This table covers minimum direct gaps for 10 crystals of four elements. The numbers come from calculations. They were run in the unnamed plane-wave code with HSE06. The crystal structures were relaxed beforehand with PBEsol. The mean atomic mass is not a calculated result. It follows from the formula.

\begin{tabular}{lrr}
\hline
crystal & mean atomic mass (u) & minimum direct gap (eV) \\
\hline
Al2Ga3InSb6 (P31m) & 92 & 0.652 \\
ZrTiPb2O6 (Pmm2) & 65 & 3.616 \\
Ba4Ti2PtO10 (Cmce) & 59 & 3.727 \\
HfGeSn2O8 (Pm) & 51 & 3.838 \\
Al2InAsP2 (P3m1) & 51 & 2.547 \\
Sr2HfTiO6 (P4/mmm) & 50 & 4.148 \\
NaScZn4P4 (P2/m) & 45 & 0.828 \\
MgTaNbO6 (P-42\_1m) & 44 & 3.877 \\
AlGaIn2O6 (R3) & 42 & 3.864 \\
Li2AlGaO4 (C2/m) & 22 & 6.951 \\
\hline
\end{tabular}

The top value of the minimum direct gap belongs to Li2AlGaO4: 6.951 eV. The bottom value belongs to Al2Ga3InSb6: 0.652 eV. The minimum direct gap and the mean atomic mass tend to move in opposite directions. A larger minimum direct gap usually comes with a lower mean atomic mass. Not every pair fits. Ba4Ti2PtO10 has the larger minimum direct gap, 3.727 eV compared with 0.828 eV for NaScZn4P4. Its mean atomic mass, 59 u, is higher than the 45 u of NaScZn4P4. Sr2HfTiO6 and AlGaIn2O6 break the tendency too. Sr2HfTiO6 has the larger minimum direct gap, with 4.148 eV against 3.864 eV. Yet its mean atomic mass is higher. It is 50 u, against 42 u for AlGaIn2O6.